The table below lists the distance to the site's neighbours and maximum gap near the Fermi level of 16 point defects in crystals that contain germanium, as I calculated them with PBEsol in the unnamed code.

```
crystal    crystal structure                                        defect  mean distance to neighbours (Å)  max. gap near the Fermi level (eV)
MgGeO3                   R-3                    Au-doped, cell of 40 atoms                             2.27                                1.48
Ge3N4                  Fd-3m                                       12.5% C                             1.99                                1.26
Sr2TiGeO6              Fm-3m                     P-doped, cell of 40 atoms                             2.18                                1.40
ZnCu2GeS4             Pmn2_1                    As-doped, cell of 32 atoms                             2.35                                0.35
Si5Ge7                    C2                    As-doped, cell of 36 atoms                             2.48                                0.41
GeSe                       –                               5.56% Tl, sheet                             3.04                                0.74
GeSe2                  I-42d                    In-doped, cell of 48 atoms                             2.59                                1.23
GeS2                    Fdd2                    Si-doped, cell of 36 atoms                             2.14                                2.32
Zr3GeO8                 Cmmm                    Sb-doped, cell of 48 atoms                             2.08                                1.72
ZnGeO3                   R-3                    Si-doped, cell of 40 atoms                             1.81                                2.54
SiGeSn2O8                 P2                    Al-doped, cell of 48 atoms                             1.90                                2.13
GeN2                    Pa-3                                       12.5% F                             2.09                                1.75
Mg2GeO4               spinel                     S-doped, cell of 56 atoms                             2.10                                2.11
Ge2TeS                    Cm  25% I, −2% biaxial strain in the (100) plane                             2.99                                0.46
Ge2SiN4                   Pm                                       12.5% O                             2.00                                1.60
Si9Ge5                   R3m                    Sb-doped, cell of 42 atoms                             2.59                                0.43
```

The distance to the site's neighbours of GeSe with 5.56% Tl, 3.04 Å, is the largest in the table, and that of Si-doped ZnGeO3, 1.81 Å, is the smallest. Crystals with a larger maximum gap near the Fermi level mostly have a smaller distance to the site's neighbours. The tendency does not hold for Si-doped GeS2 and Ge3N4 with 12.5% C. The maximum gap near the Fermi level of Si-doped GeS2 is larger (2.32 eV against 1.26 eV), but its distance to the site's neighbours (2.14 Å) is larger than that of Ge3N4 with 12.5% C (1.99 Å). A mean distance to the site's neighbours of 2.06 Å is found for the 6 crystals that contain oxygen, against 2.43 Å for the remaining ones.